Poisson's ratio and refractive index at 589 nm of crystals with the cubic perovskite structure that contain oxygen, calculated values

For this sheet I ran PBEsol calculations in GPAW 26.7.0 on 10 crystals with the cubic perovskite structure that contain oxygen. The table gives the resulting Poisson's ratio and refractive index at 589 nm.

<table>
<tr><th>crystal</th><th>Poisson's ratio</th><th>refractive index at 589 nm</th></tr>
<tr><td>TiGeO3</td><td>0.306</td><td>3.61</td></tr>
<tr><td>ZrGeO3</td><td>0.320</td><td>3.42</td></tr>
<tr><td>HfGeO3</td><td>0.313</td><td>3.36</td></tr>
<tr><td>PbTiO3</td><td>0.280</td><td>3.29</td></tr>
<tr><td>GeSiO3</td><td>0.254</td><td>2.89</td></tr>
<tr><td>SrTiO3</td><td>0.240</td><td>2.75</td></tr>
<tr><td>CaTiO3</td><td>0.257</td><td>2.69</td></tr>
<tr><td>KTaO3</td><td>0.238</td><td>2.44</td></tr>
<tr><td>SrGeO3</td><td>0.214</td><td>2.16</td></tr>
<tr><td>SrSiO3</td><td>0.212</td><td>2.04</td></tr>
</table>

I find the highest Poisson's ratio for ZrGeO3 (0.320) and the lowest for SrSiO3 (0.212). Crystals with a higher Poisson's ratio mostly have a higher refractive index at 589 nm as well. The tendency does not hold for ZrGeO3 and TiGeO3: although the Poisson's ratio of ZrGeO3 (0.320) is higher than that of TiGeO3 (0.306), the refractive index at 589 nm of ZrGeO3 (3.42) is lower than that of TiGeO3 (3.61). The 3 crystals that contain strontium have a mean Poisson's ratio of 0.222. For the others the mean is 0.281.